Using SevenNet at the SevenNet-0 level, the surface energy and mean nearest-neighbour distance were computed for 13 films that contain cobalt, and the table below reports them.

\begin{tabular}{lrrrr}
\hline
crystal & crystal structure & film & surface energy (J/m²) & mean nearest-neighbour distance (Å) \\
\hline
NbCoNiSi2(100) & I-4m2 & 3.6 Å & 1.932 & 2.323 \\
Co3NiCu2(100) & C2/m & 8.3 Å & 1.576 & 2.425 \\
CoPt(11-20) & R-3m & 8.0 Å & 2.016 & 2.527 \\
Al6CoNiRu4(010) & Cmmm & 12.4 Å & 2.102 & 2.481 \\
Co3Pd(100) & Imm2 & 3.9 Å & 2.202 & 2.327 \\
MnCoB2(100) & Pmn2\_1 & 4.5 Å & 2.729 & 1.932 \\
CoNiSi2(001) & P2\_1 & 13.4 Å & 0.910 & 2.307 \\
CoCuSiGe(010) & Pmn2\_1 & 11.3 Å & 1.184 & 2.351 \\
TiCoGe(10-10) & P-62m & 10.5 Å & 1.937 & 2.450 \\
CoNiCu(11-20) & P3m1 & 3.8 Å & 2.044 & 2.355 \\
TaCo3(111) & Cu3Au type & 6.2 Å & 2.108 & 2.522 \\
Fe3Co2(0001) & R-3m & 4.1 Å & 2.335 & 2.190 \\
Al6Co2NiRu3(10-10) & P-3m1 & 3.6 Å & 2.380 & 2.371 \\
\hline
\end{tabular}

In this table, surface energy and mean nearest-neighbour distance show no clear relation to each other. Of the crystals in the table, CoPt(11-20) has the largest mean nearest-neighbour distance, at 2.527 Å, and MnCoB2(100) the smallest mean nearest-neighbour distance, at 1.932 Å.